**Crystals of space group R-3c: elastic constant C13, volume per atom and elastic constant C33**

The table below lists elastic constant C13, volume per atom and elastic constant C33 for 14 crystals of space group R-3c. All values were calculated with PET-OMAD-S in UPET 0.3.1.

```
crystal   C13 (GPa)  volume per atom (Å³)  C33 (GPa)
InF3           18.9                15.308         59
AlH3           29.3                 8.044         83
In2Se3         44.0                25.447         88
LiTaSe3        44.6                21.901         85
Ga2Se3         44.7                21.306        113
Y2Se3          48.0                27.942         82
LuBS3          48.4                20.569         69
In2S3          52.4                21.983        108
Ga2S3          54.3                17.994        147
CuAu2Sn3       60.0                21.178        153
NbAl5          62.7                15.939        234
ZnCO3          72.7                 9.333        163
Ga2O3         127.8                 9.724        324
Ti2O3         184.8                10.159        296
```

The elastic constant C13 of Ti2O3 is the highest here, 184.8 GPa. The elastic constant C13 of InF3 is the lowest, 18.9 GPa. Crystals with a higher elastic constant C13 mostly have a higher elastic constant C33 as well. It is a tendency, not a strict rule. Compare LuBS3 with In2Se3. LuBS3 has the higher elastic constant C13 of the two, 48.4 GPa against 44.0 GPa. Its elastic constant C33 is still lower, 69 GPa against 88 GPa. Moving one element down its group, we get Ga2O3 127.8 GPa, Ga2S3 54.3 GPa, Ga2Se3 44.7 GPa. The elastic constant C13 is lower at each step. For the 3 crystals that contain oxygen, I get a mean elastic constant C13 of 128.4 GPa. The remaining ones give 46.1 GPa.